The table lists the effective electron mass and effective hole mass of 9 crystals that contain oxygen. We calculate all values with PBEsol+U in Quantum ESPRESSO. A preceding relaxation with PBEsol provides the crystal structures used here.

| crystal | electron mass (mₑ) | hole mass (mₑ) |
|---|---|---|
| ZnO (wurtzite) | 0.2 | 0.49 |
| Mg2TiSnO6 (R3) | 0.6 | 1.77 |
| MgTiO3 (R3m) | 0.4 | 1.46 |
| Na3Co3GeO8 (P2/m) | 1.0 | 3.13 |
| CuPb2BrO2 (R-3m) | 0.6 | 1.04 |
| TiC2O6 (C222) | 2.1 | 1.98 |
| Mg4SiGeO8 (F-43m) | 0.4 | 2.09 |
| MgZn2CdO4 (Ima2) | 0.2 | 0.66 |
| TiSiO4 (Cmmm) | 0.9 | 1.74 |

A larger effective electron mass mostly goes with a larger effective hole mass in this set. The trend does not hold for TiSiO4 and Mg4SiGeO8. Although the effective electron mass of TiSiO4 is larger (0.9 mₑ against 0.4 mₑ), its effective hole mass is smaller (1.74 mₑ against 2.09 mₑ). We split the table into the 4 crystals that contain magnesium and the others. Their mean effective electron mass is 0.4 mₑ and 1.0 mₑ, respectively.